# Computed band gap, volume per atom and density of some crystals that contain oxygen

Calculations with HSEsol in the unnamed code give the band gap, volume per atom and density of the 9 crystals that contain oxygen collected in the table.

| crystal | structure | band gap (eV) | volume per atom (Å³) | density (g/cm³) |
|---|---|---|---|---|
| VO2 | rutile | 0.000 | 9.5 | 4.8 |
| Ca2ScRuO6 | Fm-3m | 1.639 | 11.9 | 4.5 |
| WO3 | P4/nmm | 1.713 | 13.6 | 7.1 |
| Ba2ScRuO6 | Fm-3m | 1.726 | 13.0 | 6.6 |
| AlCuO2 | P6_3/mmc | 3.605 | 9.7 | 5.2 |
| ZnGeO3 | R-3 | 4.607 | 9.6 | 6.4 |
| Y3InO6 | R3 | 5.297 | 13.7 | 5.8 |
| Y2O3 | R-3c | 6.001 | 14.1 | 5.3 |
| LaLuO3 | Pnma | 6.300 | 14.3 | 8.4 |

On the whole, the band gap is larger where the volume per atom is larger, though the tendency is not without exceptions. Compare WO3 with ZnGeO3. The volume per atom of WO3 is 13.6 Å³, that of ZnGeO3 9.6 Å³, and yet the band gap of WO3 (1.713 eV) is smaller than that of ZnGeO3 (4.607 eV). A similar volume per atom does not mean a similar band gap. For WO3 the values are 13.6 Å³ and 1.713 eV, for Y3InO6 they are 13.7 Å³ and 5.297 eV. The band gap ranges from 0.000 eV for VO2 to 6.300 eV for LaLuO3.